Table of ionisation energy, electron affinity and minimum direct gap, films with (11-20) faces

Listed: ionisation energy, electron affinity and minimum direct gap of 16 films with (11-20) faces. All values were calculated with r2SCAN in VASP 6.6.1. Relaxation of the structures had been done with PBE in advance.

\begin{tabular}{lrrrrr}
\hline
crystal & crystal structure & film & ionisation energy (eV) & electron affinity (eV) & minimum direct gap (eV) \\
\hline
AlGa4As5(11-20) & R3m & 6.1 Å & 5.327 & 4.75 & 0.840 \\
AlGaSbAs(11-20) & R3m & 10.6 Å & 5.074 & 4.28 & 1.100 \\
GeSn(11-20) & R-3m & 8.8 Å, H-capped & 4.657 & 4.18 & 0.475 \\
InAlN2(11-20) & P3m1 & 6.7 Å & 5.572 & 4.15 & 1.419 \\
Al3SbAs2(11-20) & P3m1 & 8.3 Å & 5.358 & 4.15 & 1.463 \\
AlGaInP3(11-20) & P3m1 & 8.0 Å & 5.723 & 4.02 & 1.900 \\
MgCdS2(11-20) & P3m1 & 8.2 Å & 6.627 & 3.69 & 2.933 \\
NaSbSeS(11-20) & R3m & 10.2 Å & 4.848 & 3.59 & 1.278 \\
Al4Bi2SbP(11-20) & P3m1 & 4.3 Å & 5.360 & 3.57 & 1.790 \\
MgTe(11-20) & wurtzite & 9.2 Å & 6.219 & 2.95 & 3.273 \\
Mg2SeS(11-20) & R3m & 6.2 Å & 6.199 & 2.90 & 3.317 \\
ScTlS2(11-20) & P6\_3/mmc & 5.7 Å & 4.595 & 2.86 & 1.743 \\
HfSiC2(11-20) & R3m & 9.9 Å & 3.795 & 2.80 & 1.134 \\
Si2GeSn(11-20) & P3m1 & 4.1 Å, H-capped & 5.637 & 2.61 & 3.370 \\
BN(11-20) & wurtzite & 11.5 Å & 6.947 & 2.38 & 4.891 \\
KYS2(11-20) & R-3m & 6.1 Å & 4.462 & 2.27 & 2.193 \\
\hline
\end{tabular}

The ionisation energy ranges from 3.795 eV for HfSiC2(11-20) to 6.947 eV for BN(11-20). Where the ionisation energy is higher, the minimum direct gap is mostly larger too.

An exception is AlGa4As5(11-20): its ionisation energy is higher than that of KYS2(11-20) (5.327 eV against 4.462 eV), yet its minimum direct gap is smaller (0.840 eV against 2.193 eV). An exception is also observed between AlGaSbAs(11-20) and ScTlS2(11-20). With ionisation energy values of 5.074 eV and 4.595 eV, the higher ionisation energy belongs to AlGaSbAs(11-20). However, the minimum direct gap of AlGaSbAs(11-20) (1.100 eV) is smaller than that of ScTlS2(11-20) (1.743 eV). Mean ionisation energy: 6.348 eV for the 3 crystals that contain magnesium, 5.181 eV for all others.